**Density of states near the Fermi level and surface energy for a set of films with (100) faces**

For 9 films with (100) faces, the table gives density of states near the Fermi level and surface energy as calculated with PBE in GPAW.

| crystal | crystal structure | film | DOS within 0.2 eV of the Fermi level (states/eV per atom) | surface energy (J/m²) |
|---|---|---|---|---|
| NbMo(100) | Cmmm | 9.7 Å | 1.326 | 3.077 |
| BaNi2P2(100) | I4/mmm | 7.9 Å | 0.841 | 0.765 |
| Al5Co2(100) | C2/m | 12.6 Å | 0.471 | 1.531 |
| NiPtGe(100) | I-4m2 | 7.7 Å | 0.731 | 1.297 |
| In4CuAg(100) | I422 | 10.3 Å | 0.497 | 0.553 |
| YSi(100) | Cmcm | 8.6 Å | 0.873 | 1.613 |
| Ta3B2(100) | P4/mbm | 12.4 Å | 0.493 | 3.341 |
| LaPd2Sb2(100) | P4/nmm | 4.7 Å | 0.593 | 0.622 |
| BaZn2Ga2(100) | P4/nmm | 4.5 Å | 0.604 | 0.687 |

Here the surface energy says little about the density of states near the Fermi level. Ta3B2(100) has the highest surface energy, 3.341 J/m², and In4CuAg(100) the lowest, 0.553 J/m².